For 6 crystals with the fluorite structure, the minimum optical phonon frequency and transverse speed of sound were calculated with r2SCAN using VASP, and the results are collected in the table below.

```
crystal	min. optical phonon at Γ (cm⁻¹)	transverse speed of sound (km/s)
HfO2	244.67	3.381
ScH2	997.09	5.134
ZrO2	244.36	4.287
LaH2	804.12	2.680
CaF2	270.96	3.746
YH2	927.04	3.648
```

Within this set, knowing the transverse speed of sound of a crystal says little about its minimum optical phonon frequency. Along ScH2 5.134 km/s, YH2 3.648 km/s, LaH2 2.680 km/s, one element moves down its group and the transverse speed of sound falls at each step.